For 8 crystals that contain tellurium, the density, minimum direct gap and mean nearest-neighbour distance were calculated with HSE06 in VASP and collected in the table below. The mean atomic mass listed for each crystal followed from its formula and was not computed.

```
crystal,density (g/cm³),minimum direct gap (eV),mean nearest-neighbour distance (Å),mean atomic mass (u)
Ca2TeS (R-3m),3.61,3.149,2.9737,60.0
Sr2TeS (R-3m),4.31,3.116,3.1353,83.7
Rb3TeF (Pm-3m),3.90,2.973,3.0079,80.6
Cs3TeF (Pm-3m),4.47,2.954,3.1792,109.1
MgCdTe2 (P-4m2),4.72,2.302,2.8074,98.0
Mg4TeSe3 (Pm-3m),4.39,1.998,2.7942,57.7
ScRhTe (half-Heusler),7.48,1.071,2.7084,91.8
GaAgTe2 (P-4m2),5.83,0.532,2.6913,108.2
```

A higher density mostly went together with a smaller minimum direct gap. The tendency did not hold for Sr2TeS and Rb3TeF. With a higher density (4.31 g/cm³ against 3.90 g/cm³), Sr2TeS nevertheless had the larger minimum direct gap of the two (3.116 eV against 2.973 eV).

Of the crystals listed, Ca2TeS had the largest minimum direct gap, 3.149 eV, and GaAgTe2 had the smallest minimum direct gap, 0.532 eV. With a density of 4.31 g/cm³, Sr2TeS was close to Mg4TeSe3 (4.39 g/cm³), but its minimum direct gap of 3.116 eV differed clearly from the 1.998 eV of Mg4TeSe3.